### The maximum atomic spin moment and mean nearest-neighbour distance of crystals of space group R3m that contain selenium from calculation

For 11 crystals of space group R3m that contain selenium, the maximum atomic spin moment and mean nearest-neighbour distance given below were calculated with PBEsol in VASP.

\begin{tabular}{lrr}
\hline
crystal & max. spin moment of an atom (μB) & mean nearest-neighbour distance (Å) \\
\hline
EuPbTeSe & 6.6 & 3.0764 \\
MnCdTeSe & 4.3 & 2.6221 \\
MnCuTeSe & 3.8 & 2.6170 \\
MnCd4Se5 & 4.3 & 2.5960 \\
CdFeTeSe & 3.2 & 2.5297 \\
CrAgSe2 & 2.9 & 2.5061 \\
MnZn4Se5 & 4.3 & 2.4482 \\
Mn5SeS4 & 4.2 & 2.3870 \\
Cr3Fe2Se8 & 2.8 & 2.3695 \\
Co3Si2SeS & 0.1 & 2.2141 \\
Co3Sn2SeO & 0.3 & 2.1542 \\
\hline
\end{tabular}

Ordered by mean nearest-neighbour distance, the crystals fall roughly into the same order of maximum atomic spin moment. The trend does not hold for MnCuTeSe relative to MnZn4Se5. The mean nearest-neighbour distance is larger for MnCuTeSe (2.6170 Å) than for MnZn4Se5 (2.4482 Å), while the maximum atomic spin moment is smaller for MnCuTeSe (3.8 μB) than for MnZn4Se5 (4.3 μB). The mean nearest-neighbour distance ranges from 2.1542 Å for Co3Sn2SeO to 3.0764 Å for EuPbTeSe.